### Single layers: band gap and ionisation energy

The table below lists the band gap and ionisation energy of 10 single layers, all calculated with HSEsol in VASP. Before these calculations, the crystal structures were relaxed with rev-vdW-DF2.

\begin{tabular}{lrr}
\hline
crystal & band gap (eV) & ionisation energy (eV) \\
\hline
ScFeCl6 & 3.07 & 8.8 \\
MnCl2 & 4.49 & 7.8 \\
BiIO & 2.23 & 7.0 \\
P & 2.72 & 6.7 \\
TlAuI4 & 1.38 & 6.6 \\
MgIn2Se4 & 1.57 & 6.0 \\
BP & 1.34 & 5.4 \\
MoTe2 & 1.65 & 5.3 \\
WTe2 & 1.60 & 5.1 \\
Si3H & 1.47 & 5.0 \\
\hline
\end{tabular}

In most cases, the crystals with a higher ionisation energy also show a larger band gap. Exceptions exist. For TlAuI4, the ionisation energy is 6.6 eV and the band gap 1.38 eV, for MoTe2 they are 5.3 eV and 1.65 eV, so the ionisation energy of TlAuI4 is higher while its band gap is smaller. A similar ionisation energy does not guarantee a similar band gap. For P the values are 6.7 eV and 2.72 eV, for TlAuI4 they are 6.6 eV and 1.38 eV. The largest band gap in the table belongs to MnCl2 (4.49 eV). The smallest band gap belongs to BP (1.34 eV).